Crystals of three elements: calculated volume per atom and density

Listed below are the volume per atom and density of 8 crystals of three elements, as calculated using PBEsol and the VASP code.

| crystal | structure | volume per atom (Å³) | density (g/cm³) |
|---|---|---|---|
| ZnBe3Se4 | R3m | 18.3 | 4.638 |
| Si2Ge5C | P-42m | 19.0 | 4.714 |
| Si2Ge9Sn | P3m1 | 23.1 | 4.961 |
| CaRuO3 | cubic perovskite | 11.6 | 5.425 |
| NbRuO4 | I-4m2 | 11.7 | 6.080 |
| SrZn4Cu | Cmmm | 17.4 | 6.574 |
| CoNiSe3 | R-3 | 16.4 | 7.196 |
| LaPd2Si | R-3m | 19.6 | 8.060 |

A comparison of the volume per atom with the density reveals no clear trend for the crystals listed. The density of a crystal is the mean atomic mass divided by the volume per atom. With the mass in u and the volume in Å³, multiplication by 1.6605 gives the density in g/cm³. The density ranges from 4.638 g/cm³ for ZnBe3Se4 to 8.060 g/cm³ for LaPd2Si.